The table summarizes the maximum zone-centre phonon frequency without LO shift and minimum optical phonon frequency computed for 8 crystals that contain magnesium, using the PBEsol+D3 method as implemented in SIESTA 5.4.2.

| crystal | max. phonon at Γ, no LO shift (cm⁻¹) | min. optical phonon at Γ (cm⁻¹) |
|---|---|---|
| Mg2AlCuSe4 (I-42m) | 361.5 | 54.2 |
| MgZnSe2 (R3m) | 314.1 | 50.5 |
| Mg2HgTe2Se (I-4m2) | 284.0 | 18.3 |
| MgZnCl4 (P2/m) | 356.9 | 93.4 |
| RbMg2AsSe (I-4m2) | 325.0 | 43.2 |
| Mg2TeSe (Pmn2_1) | 309.8 | 42.9 |
| MgZnO2 (R-3m) | 634.2 | 125.8 |
| MgZnO2 (P3m1) | 564.4 | 129.0 |

In most cases, the maximum zone-centre phonon frequency without LO shift is higher where the minimum optical phonon frequency is higher. One counterexample is found in MgZnSe2, whose minimum optical phonon frequency is higher than that of RbMg2AsSe (50.5 cm⁻¹ against 43.2 cm⁻¹) while its maximum zone-centre phonon frequency without LO shift is lower (314.1 cm⁻¹ against 325.0 cm⁻¹). Among the crystals listed, MgZnO2 (R-3m) exhibits the highest maximum zone-centre phonon frequency without LO shift, at 634.2 cm⁻¹, while Mg2HgTe2Se exhibits the lowest, at 284.0 cm⁻¹. The mean maximum zone-centre phonon frequency without LO shift is 318.9 cm⁻¹ for the 5 members that contain selenium and 518.5 cm⁻¹ for the remainder of the set.